## Calculated density and mean nearest-neighbour distance of crystals that contain tungsten

Calculations with PBEsol, run in Quantum ESPRESSO 7.5, supply the density and mean nearest-neighbour distance of the 8 crystals that contain tungsten in the table.

```
crystal          density (g/cm³)  mean nearest-neighbour distance (Å)
NbW (CsCl type)             14.0                                2.774
Nb2W3Mo3 (R-3m)             13.4                                2.742
ZrWC2 (P-6m2)               10.8                                2.232
TaVWN3 (Amm2)               13.0                                2.136
Ag2W3O9 (P-3m1)              8.7                                2.041
CsW3O9 (P6/mmm)              7.5                                2.024
WO2 (P4_2/mnm)              10.9                                1.967
WMoO6 (P4/nmm)               5.6                                1.813
```

The density ranges from 5.6 g/cm³ for WMoO6 to 14.0 g/cm³ for NbW. Crystals with a higher density tend to have a larger mean nearest-neighbour distance as well. Compare WO2 with Ag2W3O9: the density of WO2, 10.9 g/cm³, exceeds that of Ag2W3O9, 8.7 g/cm³, yet the mean nearest-neighbour distance of WO2, 1.967 Å, is smaller than the 2.041 Å of Ag2W3O9. Averaged over the 4 crystals that contain oxygen, the density comes to 8.2 g/cm³, compared with 12.8 g/cm³ for the rest.